We report the volume per atom, density and formation energy of 13 crystals that contain nickel. The values were obtained from PBE calculations in VASP.

```json
[
  {"crystal": "NiPt2Ge", "structure": "Pmn2_1", "volume per atom (Å³)": 15.284, "density (g/cm³)": 14.164, "formation energy (eV/atom)": -0.19},
  {"crystal": "Ni3Ag2Sn2", "structure": "C2/m", "volume per atom (Å³)": 17.639, "density (g/cm³)": 8.463, "formation energy (eV/atom)": 0.05},
  {"crystal": "Fe2Ni5Pt", "structure": "Pmmm", "volume per atom (Å³)": 11.805, "density (g/cm³)": 10.554, "formation energy (eV/atom)": -0.12},
  {"crystal": "MnFe2Ni7Ru2", "structure": "Pmmm", "volume per atom (Å³)": 11.663, "density (g/cm³)": 9.250, "formation energy (eV/atom)": 0.02},
  {"crystal": "Fe2Ni5Ir", "structure": "I4/mmm", "volume per atom (Å³)": 11.718, "density (g/cm³)": 10.582, "formation energy (eV/atom)": -0.07},
  {"crystal": "Al2Ni7Sn2", "structure": "P-6m2", "volume per atom (Å³)": 13.650, "density (g/cm³)": 7.766, "formation energy (eV/atom)": -0.27},
  {"crystal": "Al4Ni2AgRu", "structure": "R-3m", "volume per atom (Å³)": 13.549, "density (g/cm³)": 6.653, "formation energy (eV/atom)": -0.49},
  {"crystal": "NiTe", "structure": "NiAs type", "volume per atom (Å³)": 18.582, "density (g/cm³)": 8.324, "formation energy (eV/atom)": -0.19},
  {"crystal": "CoNiCu4Sn2", "structure": "C2/m", "volume per atom (Å³)": 13.888, "density (g/cm³)": 9.106, "formation energy (eV/atom)": 0.00},
  {"crystal": "Ti2TaNiSi4", "structure": "Pm", "volume per atom (Å³)": 14.402, "density (g/cm³)": 6.453, "formation energy (eV/atom)": -0.50},
  {"crystal": "CdNiS2", "structure": "R3m", "volume per atom (Å³)": 20.836, "density (g/cm³)": 4.687, "formation energy (eV/atom)": -0.31},
  {"crystal": "NiAgW2", "structure": "Pmmm", "volume per atom (Å³)": 15.052, "density (g/cm³)": 14.735, "formation energy (eV/atom)": 0.47},
  {"crystal": "Ni3Si", "structure": "Cu3Au type", "volume per atom (Å³)": 10.768, "density (g/cm³)": 7.871, "formation energy (eV/atom)": -0.46}
]
```

A higher formation energy generally goes with a higher density, although not in every case. A departure from this pattern appears for Ni3Ag2Sn2 and NiPt2Ge. The formation energy is higher for Ni3Ag2Sn2 (0.05 eV/atom) than for NiPt2Ge (-0.19 eV/atom), yet the density is lower for Ni3Ag2Sn2 (8.463 g/cm³) than for NiPt2Ge (14.164 g/cm³). The highest formation energy in the table belongs to NiAgW2, at 0.47 eV/atom, and the lowest formation energy to Ti2TaNiSi4, at -0.50 eV/atom. Volumes obtained with PBE are usually slightly larger than measured volumes. As a result, the densities are slightly too low.